### Calculated maximum gap near the Fermi level and defect formation energy of point defects in crystals that contain arsenic

This table holds 9 point defects in crystals that contain arsenic. For each one it gives the maximum gap near the Fermi level and defect formation energy, as calculated with LDA in Quantum ESPRESSO.

| crystal | crystal structure | defect | max. gap near the Fermi level (eV) | defect formation energy (eV) |
|---|---|---|---|---|
| InAs | zinc blende | As vacancy, cell of 31 atoms | 0.29 | 2.64 |
| GaInAsP | R3m | Ga interstitial, +1.5% biaxial strain in the (0001) plane, cell of 29 atoms | 0.32 | 2.08 |
| Ga2AsP | P-4m2 | P interstitial, cell of 33 atoms | 0.54 | 3.18 |
| AlAs | wurtzite | As-on-Al antisite, cell of 36 atoms | 0.69 | 3.15 |
| Al3Sb2As | Imm2 | Sb-on-As antisite, cell of 30 atoms | 0.99 | 0.57 |
| Al4GaAs5 | Imm2 | Ga interstitial, cell of 31 atoms | 1.01 | 2.74 |
| Al4AsP3 | Amm2 | P-on-As antisite, −1.2% biaxial strain in the (001) plane, cell of 32 atoms | 1.14 | −0.33 |
| Al3As2P | P3m1 | O interstitial, cell of 37 atoms | 1.24 | −2.55 |
| AlGa2AsP2 | P3m1 | P-on-As antisite, cell of 24 atoms | 1.34 | −0.30 |

Of all crystals here, the P-on-As antisite in AlGa2AsP2 has the largest maximum gap near the Fermi level. Its value is 1.34 eV. The smallest maximum gap near the Fermi level belongs to the As vacancy in InAs, with 0.29 eV. In most cases, a crystal with a higher defect formation energy has a smaller maximum gap near the Fermi level. This is a tendency, not a law. The As vacancy in InAs and the P interstitial in Ga2AsP are a counterexample. With 3.18 eV against 2.64 eV, the P interstitial in Ga2AsP has the higher defect formation energy. But its maximum gap near the Fermi level is larger: 0.54 eV, against 0.29 eV for the As vacancy in InAs. Split the table in two. The 6 crystals that contain aluminium have a mean maximum gap near the Fermi level of 1.07 eV. The remaining ones average 0.38 eV.

We treat the defects as neutral. Atoms are exchanged with the pure elements in the energies given.